For this exercise, the shear modulus, lattice parameter a, bulk modulus and heat capacity at 300 K of 7 crystals of space group Im-3m that contain ruthenium were calculated with PBEsol, using VASP, and collected in the table below.

```json
[
  {"crystal": "Sc4Cu3Ru", "shear modulus (GPa)": 46.90, "a (Å)": 6.3964, "bulk modulus (GPa)": 112, "isobaric heat capacity at 300 K (J/(K·mol of atoms))": 24.6},
  {"crystal": "Ti4BeRu3", "shear modulus (GPa)": 106.49, "a (Å)": 6.0497, "bulk modulus (GPa)": 207, "isobaric heat capacity at 300 K (J/(K·mol of atoms))": 22.6},
  {"crystal": "Al3Ru4Si", "shear modulus (GPa)": 124.02, "a (Å)": 5.9053, "bulk modulus (GPa)": 238, "isobaric heat capacity at 300 K (J/(K·mol of atoms))": 22.8},
  {"crystal": "Al4CoRu3", "shear modulus (GPa)": 113.06, "a (Å)": 5.8915, "bulk modulus (GPa)": 212, "isobaric heat capacity at 300 K (J/(K·mol of atoms))": 22.8},
  {"crystal": "RuOs3Si4", "shear modulus (GPa)": 135.51, "a (Å)": 5.8644, "bulk modulus (GPa)": 307, "isobaric heat capacity at 300 K (J/(K·mol of atoms))": 22.5},
  {"crystal": "Ru3OsSi4", "shear modulus (GPa)": 123.86, "a (Å)": 5.8366, "bulk modulus (GPa)": 287, "isobaric heat capacity at 300 K (J/(K·mol of atoms))": 22.4},
  {"crystal": "Al4Co3Ru", "shear modulus (GPa)": 132.25, "a (Å)": 5.7373, "bulk modulus (GPa)": 200, "isobaric heat capacity at 300 K (J/(K·mol of atoms))": 22.1}
]
```

At one end of the range stood Sc4Cu3Ru, with a heat capacity at 300 K of 24.6 J/(K·mol of atoms), the highest heat capacity at 300 K in the table. At the other end stood Al4Co3Ru, with 22.1 J/(K·mol of atoms). The table showed a tendency for the heat capacity at 300 K to be higher in crystals whose lattice parameter a was larger. For Ti4BeRu3 compared with Al4CoRu3, the tendency was reversed. The lattice parameter a was 6.0497 Å against 5.8915 Å, while the heat capacity at 300 K was 22.6 J/(K·mol of atoms) against 22.8 J/(K·mol of atoms), so Ti4BeRu3 had the larger lattice parameter a and still the lower heat capacity at 300 K.